## Survey of crystals that contain cadmium: mean nearest-neighbour distance, density and band gap

This table gives calculated mean nearest-neighbour distance, density and band gap for 10 crystals that contain cadmium. The method is PBEsol, and the program is GPAW. No calculation enters the mean atomic mass, which is fixed by the formula of each crystal. With PBEsol, calculated band gaps tend to fall below the measured values.

\begin{tabular}{lrrrr}
\hline
crystal & mean nearest-neighbour distance (Å) & density (g/cm³) & mean atomic mass (u) & band gap (eV) \\
\hline
CdAu3 (Fm-3m) & 2.85 & 16.440 & 175.83 & 0.000 \\
CdHg2Te2Se (Imm2) & 2.74 & 7.253 & 141.29 & 0.000 \\
Cd2SnTe2Se (P-3m1) & 2.94 & 7.115 & 112.95 & 0.000 \\
Zn3Ga2Cd3 (Amm2) & 2.76 & 7.801 & 84.10 & 0.000 \\
Cd3SeS2 (Imm2) & 2.54 & 5.176 & 80.05 & 0.764 \\
Na2CdSnSe3S (Cm) & 2.55 & 3.897 & 68.26 & 0.825 \\
Na3Li3CdBr8 (C2/m) & 2.80 & 3.773 & 56.10 & 3.277 \\
ZnCdGeO4 (Imma) & 1.97 & 6.451 & 44.92 & 0.718 \\
Na2CdSiS4 (I-42m) & 2.33 & 2.734 & 39.34 & 1.800 \\
ZnCdSiO4 (Imma) & 1.89 & 5.853 & 38.55 & 1.092 \\
\hline
\end{tabular}

- In general, the density is lower where the band gap is larger, though not in every case.
- Compare Na3Li3CdBr8 with Na2CdSiS4: a larger band gap for Na3Li3CdBr8 (3.277 eV against 1.800 eV) comes with a higher density (3.773 g/cm³ against 2.734 g/cm³).
- Averaged over the 3 crystals that contain sodium, the band gap is 1.967 eV. For the remaining crystals it is 0.368 eV.